The table below lists the basal-plane phonon-limited resistivity at 300 K, formation energy and Drude plasma energy of 12 crystals of space group P-3m1, calculated at the r2SCAN level with the unnamed code.

```
crystal,basal-plane phonon-limited resistivity at 300 K (μΩ cm),formation energy (eV/atom),Drude plasma energy (eV)
La3Sb2S,41.60,-1.812,2.857
Lu3Sb2S,32.67,-1.470,3.534
TaVC2,43.03,-0.331,4.377
PdPtTe4,26.78,-0.380,4.395
In3Ni2,6.37,-0.217,5.162
HfNb2C3,27.61,-0.860,5.300
In3Pt2,7.80,-0.600,5.375
ZrNb2C3,28.96,-0.835,5.387
In3Rh2,13.79,-0.460,5.583
Ru3Si2,25.45,-0.350,6.242
Al3NiCu2,6.08,-0.383,6.660
In3Au2,14.63,-0.225,7.628
```

Broadly, Drude plasma energy and basal-plane phonon-limited resistivity at 300 K move in opposite directions: where the Drude plasma energy is higher, the basal-plane phonon-limited resistivity at 300 K is usually lower. This does not hold for every pair. Ru3Si2 has the higher Drude plasma energy (6.242 eV against 5.162 eV for In3Ni2), yet its basal-plane phonon-limited resistivity at 300 K is higher: 25.45 μΩ cm against 6.37 μΩ cm. Although the Drude plasma energy of In3Pt2 (5.375 eV) is close to that of ZrNb2C3 (5.387 eV), their basal-plane phonon-limited resistivities at 300 K differ markedly: 7.80 μΩ cm against 28.96 μΩ cm.